For 12 crystals that contain oxygen, we calculated the maximum zone-centre phonon frequency without LO shift, elastic constant C12 and minimum optical phonon frequency with SevenNet-0, using SevenNet. The results are collected in the table below. The mean atomic mass listed alongside is simply derived from each formula.

```json
[
  {"crystal": "NiSb2O6 (P-31m)", "max. phonon at Γ, no LO shift (cm⁻¹)": 617, "mean atomic mass (u)": 44.25, "C12 (GPa)": 134.16, "min. optical phonon at Γ (cm⁻¹)": 100.0},
  {"crystal": "Zr2NbSiO8 (I-4)", "max. phonon at Γ, no LO shift (cm⁻¹)": 771, "mean atomic mass (u)": 35.95, "C12 (GPa)": 273.54, "min. optical phonon at Γ (cm⁻¹)": 56.8},
  {"crystal": "Ga2SeO2 (I4/mmm)", "max. phonon at Γ, no LO shift (cm⁻¹)": 570, "mean atomic mass (u)": 50.08, "C12 (GPa)": 138.62, "min. optical phonon at Γ (cm⁻¹)": -131.1},
  {"crystal": "Na6IBrO2 (P4/mmm)", "max. phonon at Γ, no LO shift (cm⁻¹)": 365, "mean atomic mass (u)": 37.67, "C12 (GPa)": 20.63, "min. optical phonon at Γ (cm⁻¹)": 66.2},
  {"crystal": "SrRuO3 (P4/mbm)", "max. phonon at Γ, no LO shift (cm⁻¹)": 521, "mean atomic mass (u)": 47.34, "C12 (GPa)": 107.22, "min. optical phonon at Γ (cm⁻¹)": 72.7},
  {"crystal": "LaLuO3 (P3m1)", "max. phonon at Γ, no LO shift (cm⁻¹)": 515, "mean atomic mass (u)": 72.38, "C12 (GPa)": 151.62, "min. optical phonon at Γ (cm⁻¹)": 88.9},
  {"crystal": "SrNbRu2O6 (Fm-3m)", "max. phonon at Γ, no LO shift (cm⁻¹)": 736, "mean atomic mass (u)": 47.87, "C12 (GPa)": 155.25, "min. optical phonon at Γ (cm⁻¹)": -382.2},
  {"crystal": "Cu2O (Pn-3m)", "max. phonon at Γ, no LO shift (cm⁻¹)": 570, "mean atomic mass (u)": 47.70, "C12 (GPa)": 105.81, "min. optical phonon at Γ (cm⁻¹)": -33.4},
  {"crystal": "Ce2AsO2 (I4/mmm)", "max. phonon at Γ, no LO shift (cm⁻¹)": 418, "mean atomic mass (u)": 77.43, "C12 (GPa)": 67.42, "min. optical phonon at Γ (cm⁻¹)": 57.1},
  {"crystal": "ZrCoO3 (R3c)", "max. phonon at Γ, no LO shift (cm⁻¹)": 684, "mean atomic mass (u)": 39.63, "C12 (GPa)": 124.24, "min. optical phonon at Γ (cm⁻¹)": 106.0},
  {"crystal": "BaCaCd2O4 (P4/mmm)", "max. phonon at Γ, no LO shift (cm⁻¹)": 514, "mean atomic mass (u)": 58.28, "C12 (GPa)": 122.51, "min. optical phonon at Γ (cm⁻¹)": -143.7},
  {"crystal": "Rb3K3Ag2O2 (P-4m2)", "max. phonon at Γ, no LO shift (cm⁻¹)": 255, "mean atomic mass (u)": 62.14, "C12 (GPa)": 10.90, "min. optical phonon at Γ (cm⁻¹)": 35.3}
]
```

Zr2NbSiO8 has the highest elastic constant C12 in the table, at 273.54 GPa, and Rb3K3Ag2O2 has the lowest elastic constant C12, at 10.90 GPa. Crystals with a higher maximum zone-centre phonon frequency without LO shift tend to have a higher elastic constant C12 as well, though not necessarily without exceptions. The trend does not hold for ZrCoO3 and LaLuO3. Although the maximum zone-centre phonon frequency without LO shift of ZrCoO3 is higher (684 cm⁻¹ versus 515 cm⁻¹), its elastic constant C12 (124.24 GPa) is lower than that of LaLuO3 (151.62 GPa).

Negative entries in the phonon table denote imaginary frequencies, which indicate that the structure is not stable in this form.